### Sheets that contain selenium: interlayer binding energy, band gap and mean nearest-neighbour distance

The table below lists the interlayer binding energy, band gap and mean nearest-neighbour distance of 7 sheets that contain selenium, as calculated with PBE+D3(BJ) in the unnamed plane-wave code.

```
crystal                     form  binding energy of the two layers (J/m²)  band gap (eV)  mean nearest-neighbour distance (Å)
GaSe     turned 180°, Se over Ga                                     0.29           1.52                                2.460
WSeS         parallel, S over Se                                     0.37           1.09                                2.454
InSe     turned 180°, Se over In                                     0.29           1.07                                2.661
GaInSe2  turned 180°, Se over In                                     0.29           1.05                                2.571
ZnSnSe2     parallel, Se over Zn                                     0.31           0.63                                2.564
HfSe2    turned 180°, Se over Se                                     0.28           0.38                                2.673
GeSeS       parallel, Se over Ge                                     0.32           0.00                                2.478
```

A tendency can be seen for the mean nearest-neighbour distance to be smaller in those crystals whose interlayer binding energy is higher. The tendency does not hold for ZnSnSe2 and GaSe. With an interlayer binding energy of 0.31 J/m², ZnSnSe2 exceeds GaSe (0.29 J/m²) in this respect, but its mean nearest-neighbour distance of 2.564 Å is larger than that of GaSe, which is 2.460 Å. With 2.673 Å, HfSe2 shows the largest mean nearest-neighbour distance of the set, while WSeS, with 2.454 Å, shows the smallest.